The table lists mean nearest-neighbour distance, density and Fermi velocity for 12 crystals that contain tin, calculated with rev-vdW-DF2 in CP2K. The mean atomic mass is derived from the composition alone, not from the calculations.

| crystal | mean nearest-neighbour distance (Å) | mean atomic mass (u) | density (g/cm³) | mean Fermi velocity (×10⁵ m/s) |
|---|---|---|---|---|
| PtSn (NiAs type) | 2.7814 | 156.90 | 12.2 | 9.44 |
| TaSn (P6_3/mmc) | 2.7638 | 149.83 | 8.9 | 2.94 |
| CuHg2Sn (Heusler) | 3.0803 | 145.86 | 10.8 | 11.45 |
| CuAu2Sn (Heusler) | 2.8830 | 144.05 | 13.0 | 8.83 |
| InSn (Cmme) | 3.2801 | 116.76 | 6.8 | 10.16 |
| InSn (CsCl type) | 3.3299 | 116.76 | 6.8 | 12.52 |
| CuAg2Sn (Heusler) | 2.8718 | 99.50 | 9.1 | 11.41 |
| GeSn (R-3m) | 2.6758 | 95.67 | 5.2 | 5.19 |
| ScPd2Sn (Heusler) | 2.8551 | 94.13 | 8.7 | 4.85 |
| SiSnPbC (R3m) | 2.2779 | 91.50 | 7.3 | 8.04 |
| HfSiSnC (R3m) | 2.2291 | 84.32 | 7.9 | 3.60 |
| Ca2GaSn (Amm2) | 3.0175 | 67.15 | 3.9 | 4.34 |

InSn (CsCl type) has the highest Fermi velocity in the table, 12.52 ×10⁵ m/s, and TaSn the lowest, 2.94 ×10⁵ m/s. Crystals with a higher Fermi velocity mostly have a larger mean nearest-neighbour distance as well.

PtSn and Ca2GaSn go against this: PtSn has the higher Fermi velocity (9.44 ×10⁵ m/s against 4.34 ×10⁵ m/s), yet its mean nearest-neighbour distance is smaller, 2.7814 Å against 3.0175 Å. The same holds for SiSnPbC and TaSn. With 8.04 ×10⁵ m/s, SiSnPbC has a higher Fermi velocity than TaSn at 2.94 ×10⁵ m/s, but its mean nearest-neighbour distance of 2.2779 Å is smaller than the value of 2.7638 Å found for TaSn.